The values of maximum zone-centre phonon frequency without LO shift, Young's modulus and mean nearest-neighbour distance in the table come from PET-MAD-S 1.6 calculations in UPET 0.3.1 on 17 crystals that contain tellurium.

| crystal | structure | max. phonon at Γ, no LO shift (cm⁻¹) | Young's modulus (GPa) | mean nearest-neighbour distance (Å) |
|---|---|---|---|---|
| Rb2Pd3Te4 | Fddd | 199.4 | 19 | 2.918 |
| Zn2CdHgTe4 | Cm | 175.2 | 43 | 2.699 |
| CdPbTe2 | Pmn2_1 | 125.4 | 32 | 3.043 |
| Cd6TeSe2S3 | P4/mmm | 220.7 | 81 | 2.756 |
| Al2Cu2TeS3 | C2 | 419.4 | 82 | 2.323 |
| Mg4Hg2Te3Se3 | P3m1 | 312.8 | 38 | 2.664 |
| MgCd5TeSe5 | Cm | 283.7 | 42 | 2.644 |
| Cs2TiAg2Te4 | P4_2/mcm | 277.6 | 27 | 2.960 |
| Zn3TeSe2 | P3m1 | 238.9 | 70 | 2.484 |
| Ge4TeSe2S5 | Cm | 330.1 | 62 | 2.480 |
| Zn5HgTe5Se | P3m1 | 216.2 | 57 | 2.620 |
| MgCdHgTe3 | P3m1 | 262.5 | 27 | 2.818 |
| Ni3Sn2Te2 | R-3m | 280.5 | 68 | 2.586 |
| Cd10TeSe8S | Cm | 253.2 | 41 | 2.641 |
| MoTeO6 | Cmcm | 1008.4 | 319 | 1.888 |
| Zn10TeSe8S | Cm | 289.3 | 76 | 2.437 |
| PtSnTe4 | Imma | 171.4 | 40 | 2.751 |

The table places MoTeO6 at the top in Young's modulus, with 319 GPa, and Rb2Pd3Te4 at the bottom, with 19 GPa. A higher Young's modulus tends to go with a smaller mean nearest-neighbour distance in this set. One exception involves Cd6TeSe2S3 and Zn5HgTe5Se. The Young's modulus of Cd6TeSe2S3 is higher (81 GPa against 57 GPa), but its mean nearest-neighbour distance is larger (2.756 Å against 2.620 Å).